Calculated band gap, electron affinity and ionisation energy, single layers

For 9 single layers, the band gap, electron affinity and ionisation energy were calculated with LDA in CP2K and collected in the table below. Relaxed structures were taken from prior r2SCAN+D3(BJ) calculations.

| crystal | band gap (eV) | electron affinity (eV) | ionisation energy (eV) |
|---|---|---|---|
| GaTe | 1.4 | 3.729 | 5.16 |
| CrSiTe3 | 0.6 | 4.681 | 5.27 |
| MoTe4Br | 1.1 | 4.286 | 5.38 |
| Bi5SbTe9 | 0.8 | 4.676 | 5.45 |
| MnS2 | 0.7 | 5.177 | 5.87 |
| GeP | 1.6 | 4.253 | 5.87 |
| PbI2 | 2.4 | 4.220 | 6.61 |
| CuCl2 | 0.4 | 6.466 | 6.85 |
| VF4 | 0.4 | 7.335 | 7.70 |

A larger electron affinity tended to go with a smaller band gap in this table. Not every pair followed it. MnS2 had a larger electron affinity than CrSiTe3 (5.177 eV against 4.681 eV), but a band gap of 0.7 eV, which was larger than the 0.6 eV of CrSiTe3. MoTe4Br and PbI2 showed that a similar electron affinity (4.286 eV against 4.220 eV) need not mean a similar band gap: they had 1.1 eV and 2.4 eV.